What follows is a table of minimum direct gap and formation energy for 15 crystals that contain fluorine, computed with VASP 6.6.1 at the r2SCAN+rVV10 level. The mean atomic mass in the table is not a result of the calculations but follows directly from the chemical formula.

```
crystal	structure	minimum direct gap (eV)	formation energy (eV/atom)	mean atomic mass (u)
Ge2OF2	C2/m	3.63	-1.860	40
Pb2OF2	C2/m	3.15	-2.036	94
Sn2OF2	C2/m	2.70	-2.055	58
GeF2	P2_12_12_1	4.71	-2.216	37
KHF2	R-3m	7.42	-2.438	20
GeSnPb2F8	P4mm	3.85	-2.484	63
NaCdF3	cubic perovskite	5.21	-2.487	38
SnPbF4	C222_1	3.45	-2.501	67
LiHF2	R-3m	9.33	-2.505	11
SnPbF4	P4/nmm	3.77	-2.545	67
KCdF3	cubic perovskite	5.62	-2.701	42
RbCdF3	cubic perovskite	5.56	-2.744	51
CsCdF3	cubic perovskite	5.32	-2.778	60
Ca2GeSnF8	P4mm	4.13	-3.236	35
Sr2GeSnF8	P4mm	4.06	-3.312	43
```

The minimum direct gaps and mean atomic masses in the table broadly move in opposite directions, so that a crystal with a larger minimum direct gap usually has a lower mean atomic mass. An example that runs the other way is CsCdF3, whose minimum direct gap of 5.32 eV is larger than the 3.63 eV of Ge2OF2, while its mean atomic mass, 60 u, is higher than the 40 u found for Ge2OF2. Of all entries, LiHF2 has the largest minimum direct gap, at 9.33 eV, while Sn2OF2 has the smallest minimum direct gap, at 2.70 eV. In the series Ge2OF2 3.63 eV, Sn2OF2 2.70 eV, Pb2OF2 3.15 eV, where only one element changes as it moves down its group, the minimum direct gap does not change in one direction throughout. Averaged over the 3 crystals that contain oxygen, the minimum direct gap is 3.16 eV. For the remaining crystals the mean is 5.20 eV.

It should be kept in mind that calculations like these cannot tell whether all of the crystals can be made, and some of them have so far existed only on paper.